## Results for films that contain palladium: net spin moment per atom and mean nearest-neighbour distance

For 15 films that contain palladium, the net spin moment per atom and mean nearest-neighbour distance were calculated with PBEsol, using the unnamed code. The results are collected in the following table.

```json
[
  {"crystal": "NiAuPd2(110)", "crystal structure": "–", "film": "8 Å, Au at the surface", "net moment per atom (μB)": 0.3, "mean nearest-neighbour distance (Å)": 2.5867},
  {"crystal": "Hf2Mn5Pd3Ge5(10-10)", "crystal structure": "–", "film": "10 Å, Hf at the surface", "net moment per atom (μB)": 1.0, "mean nearest-neighbour distance (Å)": 2.5762},
  {"crystal": "Ni4Pd2Pt3(001)", "crystal structure": "–", "film": "12 Å, Pd at the surface", "net moment per atom (μB)": 0.5, "mean nearest-neighbour distance (Å)": 2.5627},
  {"crystal": "CoNiPd2(110)", "crystal structure": "Pmm2", "film": "8.5 Å", "net moment per atom (μB)": 0.8, "mean nearest-neighbour distance (Å)": 2.4670},
  {"crystal": "Ni6PdPt(110)", "crystal structure": "–", "film": "8 Å, Pt at the surface", "net moment per atom (μB)": 0.6, "mean nearest-neighbour distance (Å)": 2.4547},
  {"crystal": "CoPd(110)", "crystal structure": "Pmmm", "film": "4.2 Å", "net moment per atom (μB)": 1.1, "mean nearest-neighbour distance (Å)": 2.4546},
  {"crystal": "InNi6Pd(110)", "crystal structure": "–", "film": "8 Å, In at the surface", "net moment per atom (μB)": 0.4, "mean nearest-neighbour distance (Å)": 2.4443},
  {"crystal": "Fe2Ni3Pd3(111)", "crystal structure": "–", "film": "8 Å, Pd at the surface", "net moment per atom (μB)": 1.1, "mean nearest-neighbour distance (Å)": 2.4440},
  {"crystal": "Ni3Pd(110)", "crystal structure": "Pmmm", "film": "8.3 Å", "net moment per atom (μB)": 0.6, "mean nearest-neighbour distance (Å)": 2.4401},
  {"crystal": "Co4NiPd2(100)", "crystal structure": "–", "film": "10 Å, Ni at the surface", "net moment per atom (μB)": 1.2, "mean nearest-neighbour distance (Å)": 2.4212},
  {"crystal": "CoNiPd(11-20)", "crystal structure": "P3m1", "film": "7.8 Å", "net moment per atom (μB)": 1.0, "mean nearest-neighbour distance (Å)": 2.3981},
  {"crystal": "Ni4Pd(10-11)", "crystal structure": "R-3m", "film": "4.4 Å", "net moment per atom (μB)": 0.7, "mean nearest-neighbour distance (Å)": 2.3634},
  {"crystal": "Co3PdRu3Si3Ge2(100)", "crystal structure": "–", "film": "14 Å, Pd at the surface", "net moment per atom (μB)": 0.3, "mean nearest-neighbour distance (Å)": 2.3382},
  {"crystal": "Co2Pd4Si3(010)", "crystal structure": "Amm2", "film": "20.6 Å", "net moment per atom (μB)": 0.1, "mean nearest-neighbour distance (Å)": 2.3336},
  {"crystal": "CrCo2Pd3O6(010)", "crystal structure": "C2/m", "film": "4.3 Å", "net moment per atom (μB)": 0.5, "mean nearest-neighbour distance (Å)": 1.8797}
]
```

Of all the crystals listed, NiAuPd2(110) had the largest mean nearest-neighbour distance and CrCo2Pd3O6(010) the smallest. The mean nearest-neighbour distance and the net spin moment per atom did not show any clear connection here. A similar mean nearest-neighbour distance did not mean a similar net spin moment per atom. The crystals InNi6Pd(110) and Co4NiPd2(100) had a mean nearest-neighbour distance of 2.4443 Å and 2.4212 Å, but a net spin moment per atom of 0.4 μB and 1.2 μB.